Single layers: calculated electron affinity, ionisation energy and maximum atomic spin moment

Listed below are 10 single layers together with their electron affinity, ionisation energy and maximum atomic spin moment. These values were obtained from PBEsol calculations in GPAW 26.7.0. All crystal structures had been relaxed with PBE before the present calculations were made.

| crystal | electron affinity (eV) | ionisation energy (eV) | max. spin moment of an atom (μB) |
|---|---|---|---|
| FeCl3 | 6.8 | 7.2 | 3.809 |
| ScFeCl6 | 6.6 | 7.4 | 3.816 |
| MnCu2Br6 | 5.6 | 5.8 | 3.334 |
| VBiBr6 | 5.4 | 5.5 | 1.875 |
| Cu2ReBr6 | 4.9 | 5.3 | 1.975 |
| MnBiSbSe4 | 4.8 | 5.1 | 4.149 |
| MnFeP2Se6 | 4.5 | 4.9 | 4.003 |
| MnFeP2S6 | 4.5 | 5.2 | 3.979 |
| MnBi2Te4 | 4.2 | 4.8 | 4.108 |
| MnBiSbTe4 | 4.2 | 4.6 | 4.084 |

The ionisation energy tends to decrease as the maximum atomic spin moment increases. Crystals whose maximum atomic spin moment is larger mostly show a lower ionisation energy. The tendency is not followed by ScFeCl6 and VBiBr6. Here ScFeCl6 has the larger maximum atomic spin moment, 3.816 μB compared with 1.875 μB, while its ionisation energy of 7.4 eV is higher than the value of 5.5 eV for VBiBr6.

A second exception is given by FeCl3 and Cu2ReBr6. Of the two, the larger maximum atomic spin moment belongs to FeCl3 (3.809 μB, against 1.975 μB for Cu2ReBr6), while its ionisation energy of 7.2 eV is nonetheless higher than the 5.3 eV of Cu2ReBr6. For the 3 crystals in the table that contain bromine, the mean maximum atomic spin moment amounts to 2.395 μB. The remaining crystals average 3.993 μB.